### Calculated volume per atom, minimum optical phonon frequency and elastic constant C44 for a set of crystals of space group P-6m2 that contain iridium

Below are PET-OMat-S values of volume per atom, minimum optical phonon frequency and elastic constant C44 for 13 crystals of space group P-6m2 that contain iridium, obtained with UPET. Mean atomic masses are taken from the formulas rather than computed.

| crystal | volume per atom (Å³) | min. optical phonon at Γ (cm⁻¹) | mean atomic mass (u) | C44 (GPa) |
|---|---|---|---|---|
| Ir3Ru3W2 | 14.49 | 103.46 | 156 | 163.04 |
| Co6NiIr | 11.38 | 106.79 | 76 | 84.26 |
| Co7Ir | 11.51 | 52.50 | 76 | 84.73 |
| Mn6PtIr | 11.74 | 89.00 | 90 | 120.29 |
| Cu6PtIr | 12.74 | 75.95 | 96 | 42.55 |
| FeNiIr2 | 12.79 | 82.81 | 125 | 87.43 |
| NiPd2IrGe2 | 14.49 | -83.49 | 102 | 33.19 |
| Ir4SiGe | 14.36 | -117.22 | 145 | 65.21 |
| NiIr11 | 14.31 | 23.58 | 181 | 75.26 |
| NiIr5 | 14.05 | 49.60 | 170 | 75.91 |
| Al5Co3Ir2 | 14.08 | 29.35 | 70 | 14.99 |
| VIr6Re | 14.29 | 86.07 | 174 | 170.49 |
| NiIrRu2 | 13.38 | 122.53 | 113 | 102.89 |

Crystals with a higher minimum optical phonon frequency mostly have a higher elastic constant C44 as well. Compared with VIr6Re, Co6NiIr has a higher minimum optical phonon frequency, 106.79 cm⁻¹ against 86.07 cm⁻¹, but a lower elastic constant C44, 84.26 GPa against 170.49 GPa. Likewise, the higher minimum optical phonon frequency of Al5Co3Ir2 relative to Ir4SiGe (29.35 cm⁻¹ vs. -117.22 cm⁻¹) coincides with a lower elastic constant C44 (14.99 GPa vs. 65.21 GPa). Negative entries in the phonon table denote imaginary frequencies and indicate that the structure is unstable in this form.